# Computed outward shift of the neighbours and maximum shift of a host atom of selected point defects in crystals that contain tin

The table lists the outward shift of the neighbours and maximum shift of a host atom of 8 point defects in crystals that contain tin, calculated with PBE+D3(BJ) in VASP.

```
crystal,crystal structure,defect,mean outward shift of neighbours (Å),max. shift of a host atom (Å)
TiSnTe2S2,P3m1,"S vacancy (next to 3 Ti), cell of 23 atoms",0.33,0.331
MgSn3O4,P2_1/m,"Sn vacancy (site 3 of 3), cell of 31 atoms",0.24,0.314
ZrSnSe2S2,Pm,"Sn-on-Se antisite (next to 2 Sn and 1 Zr), cell of 24 atoms",0.11,0.421
HfSn3SeS7,P3m1,"S vacancy (site 3 of 7), cell of 35 atoms",0.05,0.660
PtSnSe2S2,P2/m,"S-on-Se antisite, cell of 24 atoms",-0.01,0.038
CuSnO2,P4mm,"Cu-on-Sn antisite, cell of 32 atoms",-0.05,0.110
Mo2Sn2SeS7,Pm,"Sn vacancy (next to 6 S), cell of 23 atoms",-0.07,0.226
TiSn2Se6,P-3m1,"Sn vacancy, cell of 35 atoms",-0.08,1.049
```

The Sn vacancy in TiSn2Se6 has the largest maximum shift of a host atom of all entries, 1.049 Å, while the S-on-Se antisite in PtSnSe2S2 has the smallest maximum shift of a host atom, 0.038 Å. Sorting the crystals by outward shift of the neighbours does not produce any clear ordering in maximum shift of a host atom.